### A table of maximum zone-centre phonon frequency without LO shift, mean nearest-neighbour distance and density for crystals that contain oxygen

We calculated the maximum zone-centre phonon frequency without LO shift, mean nearest-neighbour distance and density of 12 crystals that contain oxygen with SevenNet-0 in SevenNet and list the results below. Unlike the other columns, the mean atomic mass comes from the formula, not from the calculations.

```
crystal	structure	max. phonon at Γ, no LO shift (cm⁻¹)	mean atomic mass (u)	mean nearest-neighbour distance (Å)	density (g/cm³)
NaLaPb2O6	Amm2	586	67.2	2.219	7.16
NiO	rock salt	241	37.3	2.111	6.59
Zr2GeSnO8	Pmm2	692	41.8	2.031	6.08
SrCeO3	P3m1	514	55.1	2.306	5.82
SrCaRu2O6	I-42m	552	42.6	2.102	5.81
LaTaSi2O8	I-4m2	1016	42.0	1.754	5.79
Sr3ZrSn2O9	P-3m1	793	49.0	2.229	5.73
ZrTiZn2O6	R3	687	36.6	1.944	5.13
ScAl2InO6	P-3m1	763	31.0	1.939	4.70
AlCuO2	R3m	813	30.6	1.835	4.50
LaCuC2O6	R-3	1357	32.2	1.513	4.41
Ca3SeO2	P-3m1	377	38.5	2.564	3.58
```

The mean nearest-neighbour distance broadly decreases as the maximum zone-centre phonon frequency without LO shift increases across the table. One departure from this trend concerns Sr3ZrSn2O9 and SrCaRu2O6. Although the maximum zone-centre phonon frequency without LO shift of Sr3ZrSn2O9 is higher (793 cm⁻¹ versus 552 cm⁻¹), its mean nearest-neighbour distance is larger (2.229 Å versus 2.102 Å).

Some of the crystals considered exist only on paper, and calculations of this kind cannot show whether all of them can be made.